Using UPET 0.3.1 and PET-MAD-S 1.6+D3(BJ), we calculated the volume per atom, lattice parameter c and density for 8 crystals of space group I-42d that contain arsenic, and the table shows the results. The mean atomic mass is simply worked out from the formula, not calculated like the other properties.

```
crystal  volume per atom (Å³)   c (Å)  mean atomic mass (u)  density (g/cm³)
MgSiAs2                 23.06  10.588                 50.56             3.64
CaSiAs2                 23.55   8.172                 54.50             3.84
ZnSiAs2                 21.14  10.887                 60.83             4.78
SrSiAs2                 24.86   7.989                 66.39             4.43
CdSiAs2                 23.56  10.891                 72.58             5.11
CdGeAs2                 24.86  11.209                 83.72             5.59
In2AsP                  26.64  11.948                 83.88             5.23
CdSnAs2                 27.90  11.935                 95.24             5.67
```

No crystal in the table exceeds the lattice parameter c of In2AsP, at 11.948 Å, and none falls below that of SrSiAs2, at 7.989 Å. There is a clear tendency here for a higher density to come with a larger lattice parameter c.

The trend does not hold for SrSiAs2 and MgSiAs2. With 4.43 g/cm³ against 3.64 g/cm³, SrSiAs2 is the one whose density is higher, but its lattice parameter c is smaller (7.989 Å against 10.588 Å). Swap one element for the next one down its group, and the lattice parameter c goes up every time: CdSiAs2 10.891 Å, CdGeAs2 11.209 Å, CdSnAs2 11.935 Å. Among the 5 crystals that contain silicon, the mean lattice parameter c is 9.705 Å. The remaining crystals average 11.697 Å.